Values of defect formation energy and maximum shift of a host atom for point defects in crystals that contain lithium

Each row holds one of 11 point defects in crystals that contain lithium. The columns give defect formation energy and maximum shift of a host atom. The values come from calculations with PET-OMAD-S in UPET 0.3.1.

| crystal | crystal structure | defect | defect formation energy (eV) | max. shift of a host atom (Å) |
|---|---|---|---|---|
| LiAl | I4_1/amd | Al-on-Li antisite, −0.75% biaxial strain in the (001) plane, cell of 32 atoms | 0.84 | 0.030 |
| Li2Si | R-3m | Si-on-Li antisite (11-fold site), cell of 24 atoms | 0.71 | 0.229 |
| Li2InPb | P4/mmm | B interstitial, cell of 33 atoms | 2.56 | 0.479 |
| Li2MgSi | P-43m | Li vacancy (site 2 of 3), cell of 31 atoms | 0.66 | 0.775 |
| Li3TlTe3 | Pm-3m | Te vacancy, cell of 27 atoms | -0.11 | 0.279 |
| LiAl2Rh | Heusler | Al-on-Rh antisite, cell of 32 atoms | 2.07 | 0.103 |
| LiPd2Ge | Heusler | Pd vacancy, cell of 31 atoms | 1.02 | 0.254 |
| Li3Ag | Fm-3m | H interstitial, cell of 33 atoms | -0.23 | 0.308 |
| CaLi2 | cubic Laves | H interstitial, cell of 25 atoms | -0.68 | 0.163 |
| Li2InAg | F-43m | In-on-Ag antisite, cell of 32 atoms | -0.22 | 0.078 |
| Li3Pb | Fm-3m | H interstitial, cell of 33 atoms | 0.23 | 0.106 |

Of the crystals in the table, the B interstitial in Li2InPb has the highest defect formation energy, at 2.56 eV. The lowest defect formation energy belongs to the H interstitial in CaLi2, at -0.68 eV. Sorting the table by the maximum shift of a host atom does not bring the defect formation energies into any clear order.